**How crystals that contain nitrogen compare in Young's modulus, elastic constant C44 and longitudinal speed of sound**

Each of the 12 crystals that contain nitrogen in this table comes with its Young's modulus, elastic constant C44 and longitudinal speed of sound, as calculated with SevenNet-0 in SevenNet.

```
crystal,structure,Young's modulus (GPa),C44 (GPa),longitudinal speed of sound (km/s)
Hf4TiCN4,R3m,284.9,133.56,5.81
Nb2WCN2,P3m1,313.0,104.83,6.48
MoN,WC type,278.8,101.72,7.23
Si3Ge3N8,R3,291.8,100.29,8.97
Nb2VCN2,P-3m1,210.8,94.07,7.43
TaNb5C3N3,P-62m,237.1,92.55,6.60
AlIn4N5,I4/mmm,204.6,92.30,6.14
ZrInCN,P4/mmm,261.9,86.29,6.78
Hf3Ta2WN6,P-6,170.5,64.98,4.97
HfTaVN3,P-6,153.2,47.00,5.38
Sc2ZnN2F2,F-43m,72.5,30.18,6.12
Li3IrN,Pm-3m,48.6,9.34,3.08
```

A higher elastic constant C44 mostly comes with a higher Young's modulus. Not every crystal fits. Nb2VCN2 has an elastic constant C44 of 94.07 GPa and ZrInCN one of 86.29 GPa, so the elastic constant C44 of Nb2VCN2 is higher. Yet the Young's modulus of Nb2VCN2 is lower: 210.8 GPa against 261.9 GPa. Hf4TiCN4 has the highest elastic constant C44 in the table, at 133.56 GPa, and Li3IrN the lowest, at 9.34 GPa.